## Calculated minimum direct gap and refractive index for crystals that contain potassium

Here you find 9 crystals that contain potassium, each with its minimum direct gap and refractive index. These numbers come from LDA calculations run in Quantum ESPRESSO 7.5.

| crystal | minimum direct gap (eV) | long-wavelength refractive index |
|---|---|---|
| KMgSb (P4/nmm) | 1.300 | 2.796 |
| KNbO3 (P4mm) | 2.411 | 2.434 |
| K2TaNbO6 (Fm-3m) | 1.805 | 2.427 |
| KTaO3 (cubic perovskite) | 2.740 | 2.339 |
| KLaO2 (R-3m) | 3.602 | 1.944 |
| K3NaS2 (Fd-3m) | 1.680 | 1.938 |
| KNaH2 (P4/mmm) | 2.380 | 1.801 |
| KHF2 (I4/mcm) | 7.325 | 1.424 |
| K2SiF6 (Fm-3m) | 7.848 | 1.422 |

The highest refractive index in the table belongs to KMgSb, with 2.796, and the lowest to K2SiF6, with 1.422. The refractive index and the minimum direct gap tend to move in opposite directions: where the refractive index is higher, the minimum direct gap is usually smaller. An exception: KNbO3 has a refractive index of 2.434 and K3NaS2 one of 1.938, so the refractive index of KNbO3 is higher. Even so, the minimum direct gap of KNbO3 (2.411 eV) is larger than that of K3NaS2 (1.680 eV).